**Crystals that contain nickel, maximum zone-centre phonon frequency without LO shift, density and minimum optical phonon frequency**

For 13 crystals that contain nickel, we calculated the maximum zone-centre phonon frequency without LO shift, density and minimum optical phonon frequency with CHGNet 0.3.0, using the chgnet package. The results are collected in the following table. No calculation is involved in the mean atomic mass. It is fixed by the formula.

```
crystal	structure	max. phonon at Γ, no LO shift (cm⁻¹)	density (g/cm³)	mean atomic mass (u)	min. optical phonon at Γ (cm⁻¹)
MgTi2NiO6	R3	623.33	4.368	27.47	168.2
NiSi2	fluorite	56.12	4.856	38.29	-172.1
Ni3GeS4O	P-6m2	910.80	4.713	43.66	50.1
MnAlNi2	Heusler	219.45	6.861	49.83	122.4
La2NiSnO6	P2_1/c	574.59	6.881	55.12	64.8
NiSnPF	P4/mmm	329.72	5.562	56.84	-235.6
FeNi	P4/mmm	154.76	8.499	57.27	128.8
MnNi2Ge	Heusler	96.19	8.377	61.24	15.0
Ni3Ge	Cu3Au type	198.59	9.088	62.18	101.0
Ni3Se2	R32	196.80	7.293	66.80	95.0
MnNi2Sn	Heusler	136.89	8.789	72.76	101.6
LaNi2	P6/mmm	193.72	7.525	85.43	84.8
CoNiTe2	P-3m1	238.75	8.559	93.21	-86.8
```

The density is highest for Ni3Ge (9.088 g/cm³) and lowest for MgTi2NiO6 (4.368 g/cm³). In most cases, the crystal with the higher density also has the higher mean atomic mass. FeNi and Ni3Se2 go against this tendency. With a density of 8.499 g/cm³, FeNi is above Ni3Se2 (7.293 g/cm³), while the mean atomic mass of FeNi, 57.27 u, is lower than that of Ni3Se2, 66.80 u. For Ni3Se2 the atoms are heavier than for FeNi, yet the density is lower. The volume per atom explains this: 15.2 Å³ for Ni3Se2 against 11.2 Å³ for FeNi. Density is mass over volume per atom, so the larger volume wins. FeNi and CoNiTe2 have nearly the same density (8.499 g/cm³ and 8.559 g/cm³), but clearly different values of the mean atomic mass: 57.27 u and 93.21 u.

When a phonon frequency appears with a minus sign, read it as an imaginary frequency. The structure is then not stable in this form.